## Computed maximum gap near the Fermi level, defect formation energy, maximum shift of a host atom and outward shift of the neighbours in point defects in crystals that contain gallium

Here you find 13 point defects in crystals that contain gallium with their maximum gap near the Fermi level, defect formation energy, maximum shift of a host atom and outward shift of the neighbours, all calculated with PBEsol using VASP 6.6.1.

```
crystal       crystal structure                                                                                      defect  max. gap near the Fermi level (eV)  defect formation energy (eV)  max. shift of a host atom (Å)  mean outward shift of neighbours (Å)
MgGa2O4                    Imma                                                  Ga vacancy (4-fold site), cell of 27 atoms                                2.06                         9.884                          0.198                                   0.2
ScGa2InO6                 P-3m1                                         O vacancy (next to 1 Ga and 3 Sc), cell of 29 atoms                                0.78                         5.366                          0.616                                  −0.1
AlGa2InO6                    R3                                                   O vacancy (site 2 of 2), cell of 39 atoms                                1.98                         5.026                          0.374                                   0.0
Al2GaB3N6                    Cm                                          N vacancy (next to 2 Al and 2 B), cell of 35 atoms                                1.51                         4.104                          0.288                                   0.0
AlGa2AsP2                    Cm                                         Ga vacancy (next to 2 As and 2 P), cell of 35 atoms                                1.19                         3.928                          0.281                                  −0.2
Al5GaAs6                   Pmm2                                                  Al vacancy (site 1 of 3), cell of 23 atoms                                0.85                         3.915                          0.288                                  −0.2
Ga3InAs2P2                 Pmm2  Ga vacancy (next to 2 As and 2 P), +1% biaxial strain in the (001) plane, cell of 31 atoms                                0.54                         3.697                          0.239                                  −0.2
GaBP2                       R3m                                                           P-on-B antisite, cell of 28 atoms                                0.38                         1.280                          0.376                                   0.3
Ga3SbP2                   I-4m2                                                          Sb-on-P antisite, cell of 30 atoms                                0.51                         0.621                          0.250                                   0.2
AlGaIn4As2P4               C222                                                          As-on-P antisite, cell of 24 atoms                                0.60                         0.113                          0.061                                   0.1
AlGa2Sb3                   Imm2                                                         Ga-on-Al antisite, cell of 30 atoms                                0.34                        −0.025                          0.016                                   0.0
AlGa3P4                    P3m1                                           Al-on-Ga antisite (site 3 of 3), cell of 32 atoms                                1.39                        −0.340                          0.005                                   0.0
Zn2Al3GaO8                   Cm                                           Al-on-Zn antisite (site 1 of 2), cell of 28 atoms                                2.60                        −1.954                          0.177                                  −0.2
```

I see a tendency for defect formation energy and maximum shift of a host atom to go up together, with some exceptions. There are exceptions, such as the Ga vacancy in MgGa2O4 and the P-on-B antisite in GaBP2: the Ga vacancy in MgGa2O4 has the higher defect formation energy (9.884 eV against 1.280 eV), yet its maximum shift of a host atom is smaller (0.198 Å against 0.376 Å). No crystal in the table has a maximum shift of a host atom above that of the O vacancy in ScGa2InO6 (0.616 Å) or below that of the Al-on-Ga antisite in AlGa3P4 (0.005 Å).

The defects are neutral, and their energies are given for atoms exchanged with the pure elements.